This table covers 7 crystals that contain hydrogen. The shear modulus and Debye temperature shown for each were calculated with PW91, with SIESTA as the code.

| crystal | shear modulus (GPa) | elastic Debye temperature (K) |
|---|---|---|
| VH2 (fluorite) | 94.01 | 805.1 |
| NbH2 (fluorite) | 75.86 | 564.9 |
| GaH2F (P4/mmm) | 38.95 | 508.1 |
| LaH2 (fluorite) | 34.12 | 344.3 |
| ScH2F (P4/mmm) | 27.60 | 525.5 |
| InH2F (P4/mmm) | 26.17 | 358.5 |
| Li4H3IO3 (P2_1/m) | 8.58 | 271.4 |

Crystals with a higher Debye temperature tend to have a higher shear modulus as well, though not in every case. For ScH2F against GaH2F it works the other way: the higher Debye temperature belongs to ScH2F (525.5 K against 508.1 K), but the shear modulus of ScH2F is lower (27.60 GPa against 38.95 GPa). The highest shear modulus in the table belongs to VH2 (94.01 GPa), and the lowest to Li4H3IO3 (8.58 GPa).